# Computed maximum atomic spin moment and maximum gap near the Fermi level for a set of point defects in crystals that contain oxygen

Listed below are the maximum atomic spin moment and maximum gap near the Fermi level of 11 point defects in crystals that contain oxygen, each computed at the PBE+D3(BJ) level with SIESTA. These calculations were performed on structures previously relaxed with PBE.

| crystal | crystal structure | defect | max. spin moment of an atom (μB) | max. gap near the Fermi level (eV) |
|---|---|---|---|---|
| SrO | rock salt | H interstitial, cell of 33 atoms | 0.14 | 2.59 |
| MgZnSn4O10 | Amm2 | In-doped, cell of 48 atoms | 0.14 | 1.15 |
| CdSnO3 | R32 | Al-doped, cell of 30 atoms | 0.16 | 0.50 |
| SiO2 | C2 | Ga-doped, cell of 24 atoms | 0.20 | 5.52 |
| Al2O3 | C2/m | 8.33% Ge | 0.33 | 2.31 |
| AlInO3 | R3c | Al vacancy, cell of 39 atoms | 0.36 | 2.19 |
| CsRbCl2O6 | R3m | Cl vacancy (site 2 of 2), cell of 29 atoms | 0.38 | 2.67 |
| GaInCdO4 | Imma | In vacancy, cell of 27 atoms | 0.45 | 0.81 |
| AlGa3O6 | Cm | Ga vacancy (site 1 of 3), cell of 29 atoms | 0.49 | 2.45 |
| MgGa4CdO8 | F-43m | Ga vacancy, cell of 27 atoms | 0.52 | 1.64 |
| ZnCO3 | R-3c | Sb-doped, cell of 30 atoms | 0.61 | 2.41 |

Within this table, the maximum gap near the Fermi level could not be predicted from the maximum atomic spin moment.